# Elastic constant C12, elastic constant C13, elastic constant C33 and Debye temperature of elemental crystals

The table lists 6 elemental crystals with their elastic constant C12, elastic constant C13, elastic constant C33 and Debye temperature. All values come from PBE+D3(BJ) calculations run in VASP 6.6.1.

```
crystal  structure  C12 (GPa)  C13 (GPa)  C33 (GPa)  elastic Debye temperature (K)
S           P3_121       5.03       11.0     123.87                            235
Se          P3_121       9.38       27.1      98.37                            214
Sb            R-3m      26.17       28.1      53.22                            224
Te          P3_221      12.08       33.3      87.06                            198
Te          P3_121      12.28       33.7      87.48                            198
In          I4/mmm      34.98       39.5      46.18                             89
```

Now compare the elastic constant C13 with the Debye temperature. Crystals whose elastic constant C13 is higher mostly have a lower Debye temperature. This is a tendency, not a strict rule. Sb and Se break the pattern. The elastic constant C13 of Sb is higher: 28.1 GPa against 27.1 GPa. But its Debye temperature is higher: 224 K against 214 K. In the table, S has the highest Debye temperature. That value is 235 K. At the other end sits In, with 89 K.